The following table gathers calculated density and volume per atom for 9 crystals of space group P4/nmm. The calculations were performed in the unnamed code at the PBE level. It should be borne in mind that the mean atomic mass follows from the formula rather than from the calculations.

```
crystal,density (g/cm³),volume per atom (Å³),mean atomic mass (u)
SrSiSn,4.4,29.7,78.14
ZnTl2,9.5,27.6,158.05
Pt2Se,14.8,17.6,156.38
Al4Ni,3.5,15.8,33.32
W2Si,14.7,14.9,131.92
ZrTaN,10.8,14.6,95.39
Ti4RuC,5.9,14.2,50.76
VAsF,5.8,13.9,48.29
Mn,8.5,10.7,54.94
```

There is a general tendency for the density to be higher in those crystals whose mean atomic mass is higher. Compare SrSiSn with Ti4RuC. With 78.14 u against 50.76 u, SrSiSn has a higher mean atomic mass, yet its density of 4.4 g/cm³ is lower than the 5.9 g/cm³ of Ti4RuC. Why should SrSiSn be less dense than Ti4RuC when its atoms are heavier? The answer is the volume per atom, 29.7 Å³ for SrSiSn as against 14.2 Å³, which more than offsets the greater mass. ZnTl2 and Pt2Se have almost the same mean atomic mass (158.05 u and 156.38 u), but clearly different densities: 9.5 g/cm³ and 14.8 g/cm³.